**Computed distance to the site's neighbours and change in volume per atom across point defects in crystals that contain carbon**

The values below are distance to the site's neighbours and change in volume per atom of 13 point defects in crystals that contain carbon, computed with r2SCAN as implemented in the unnamed plane-wave code.

```json
[
  {"crystal": "Hf2Ti4C3N3", "crystal structure": "Cm", "defect": "12.5% Fe", "mean distance to neighbours (Å)": 2.1644, "change in volume (%)": -1.22},
  {"crystal": "HfTa2C3", "crystal structure": "Immm", "defect": "O-doped, cell of 30 atoms", "mean distance to neighbours (Å)": 2.3576, "change in volume (%)": 0.16},
  {"crystal": "Ta3SiC2", "crystal structure": "P6_3/mmc", "defect": "6.25% B", "mean distance to neighbours (Å)": 2.2393, "change in volume (%)": 0.34},
  {"crystal": "Nb2Si3C5", "crystal structure": "Imm2", "defect": "4% B", "mean distance to neighbours (Å)": 2.0882, "change in volume (%)": 0.50},
  {"crystal": "ThNi2B2C", "crystal structure": "I4/mmm", "defect": "Cu-doped, cell of 30 atoms", "mean distance to neighbours (Å)": 2.1683, "change in volume (%)": 0.60},
  {"crystal": "K2CO3", "crystal structure": "C2/c", "defect": "12.5% B", "mean distance to neighbours (Å)": 1.3580, "change in volume (%)": 0.61},
  {"crystal": "Zr4HfC2N3", "crystal structure": "Cm", "defect": "B-doped, cell of 30 atoms", "mean distance to neighbours (Å)": 2.3259, "change in volume (%)": 0.76},
  {"crystal": "Si3Ge2Sn2C3", "crystal structure": "R3m", "defect": "12.5% In", "mean distance to neighbours (Å)": 2.4624, "change in volume (%)": 1.06},
  {"crystal": "Ti3AlC", "crystal structure": "Pm-3m", "defect": "Zr-doped, cell of 40 atoms", "mean distance to neighbours (Å)": 2.1940, "change in volume (%)": 1.22},
  {"crystal": "ZnAl3C3", "crystal structure": "R3m", "defect": "25% Cd", "mean distance to neighbours (Å)": 2.3224, "change in volume (%)": 2.34},
  {"crystal": "Hf2CN4", "crystal structure": "P-3m1", "defect": "Bi-doped, cell of 28 atoms", "mean distance to neighbours (Å)": 2.2337, "change in volume (%)": 2.56},
  {"crystal": "Si13C3", "crystal structure": "Pm", "defect": "7.69% Sb", "mean distance to neighbours (Å)": 2.5148, "change in volume (%)": 6.56},
  {"crystal": "SiC2", "crystal structure": "P3m1", "defect": "25% Ga", "mean distance to neighbours (Å)": 2.0976, "change in volume (%)": 23.74}
]
```

The change in volume per atom does not follow the distance to the site's neighbours in any clear way here. With 2.0882 Å and 2.0976 Å, the distance to the site's neighbours of Nb2Si3C5 with 4% B and SiC2 with 25% Ga is almost equal. Their change in volume per atom differs clearly, 0.50 % for Nb2Si3C5 with 4% B and 23.74 % for SiC2 with 25% Ga. The largest distance to the site's neighbours in the table belongs to Si13C3 with 7.69% Sb (2.5148 Å), the smallest to K2CO3 with 12.5% B (1.3580 Å).